For 13 crystals of four elements, the table gives the volume per atom, shear modulus and Poisson's ratio as calculated with PBE in the unnamed code.

```
crystal,structure,volume per atom (Å³),shear modulus (GPa),Poisson's ratio
Si14Ge4SnC,P1,20.3,60,0.21
K2NaAlP2,Ibam,25.8,17,0.22
CsYZnTe3,Cmcm,37.6,10,0.27
La2ZrHfO7,Imma,14.5,85,0.27
Sr3LiSbO6,R-3c,14.5,47,0.27
YScAl2O6,P-3m1,11.3,91,0.29
Cd2Sn2As3P,C2,28.6,24,0.29
AlInCu2Se4,I-4,23.8,25,0.31
Be2Al3GaO8,Pm,10.8,61,0.32
Cd2Hg3Te3Se2,Cm,33.9,13,0.34
GaInCu2O4,P-3m1,12.8,42,0.36
MgZnCd2S4,Amm2,24.9,15,0.37
Hf2TiSnO8,P2,13.7,46,0.38
```

A higher shear modulus is, for the most part, accompanied by a smaller volume per atom. The tendency does not hold for Si14Ge4SnC and GaInCu2O4. Although Si14Ge4SnC has a higher shear modulus (60 GPa, compared with 42 GPa), its volume per atom is larger: 20.3 Å³ against 12.8 Å³. The shear modulus ranges from 10 GPa for CsYZnTe3 to 91 GPa for YScAl2O6.